**The volume per atom and density of elemental crystals**

Calculations with VASP at the BLYP+D4 level furnish the volume per atom and density of the 11 elemental crystals collected in the following table.

| crystal | structure | volume per atom (Å³) | density (g/cm³) |
|---|---|---|---|
| P | Cmce | 18.8 | 2.74 |
| Ti | fcc | 17.1 | 4.63 |
| Rh | fcc | 13.8 | 12.37 |
| Ta | bcc | 18.4 | 16.30 |
| Mg | P6/mmm | 24.9 | 1.62 |
| Sb | I4/mmm | 28.0 | 7.22 |
| Ti | hcp | 17.2 | 4.62 |
| Ge | Fmmm | 20.9 | 5.76 |
| Ge | P6_3/mmc | 23.7 | 5.09 |
| Au | hcp | 18.0 | 18.14 |
| Si | P6/mmm | 14.9 | 3.12 |

Of the crystals in the table, Sb has the largest volume per atom, at 28.0 Å³, and Rh the smallest, at 13.8 Å³. No evident connection between the density and the volume per atom emerges from these values. Density equals the mean atomic mass over the volume per atom. When these are expressed in u and Å³ respectively, multiplication by 1.6605 converts the result to g/cm³.